For 10 crystals of four elements, MACE calculations at the MACE-MPA-0 level give the volume per atom and density shown below.

```
crystal             volume per atom (Å³)  density (g/cm³)
Ca2TiSiO6 (P4/mmm)                 10.51            3.985
Hf2Ta3CrC6 (Cm)                    11.22           12.633
MnFe2Ni7Pt2 (Pmmm)                 12.21           10.970
Al4Co2NiIr (Pmmm)                  12.27            8.063
ScMn2SbO6 (R3)                     12.33            5.017
YAlInN3 (C2/m)                     12.36            6.109
TiAlCoRu (F-43m)                   13.35            7.302
MgSnBi2O6 (Cm)                     14.36            7.599
HfTiSiGe (P2_1/m)                  16.56            8.201
NaLiFe2Sb2 (P4mm)                  20.49            5.202
```

Volume per atom ranges from 10.51 Å³ for Ca2TiSiO6 to 20.49 Å³ for NaLiFe2Sb2. The volume per atom does not follow the density in any clear way. Mean atomic mass in u, divided by volume per atom in Å³ and multiplied by 1.6605, gives the density in g/cm³. Density barely separates Al4Co2NiIr from HfTiSiGe (8.063 g/cm³, 8.201 g/cm³). Volume per atom does: 12.27 Å³ against 16.56 Å³.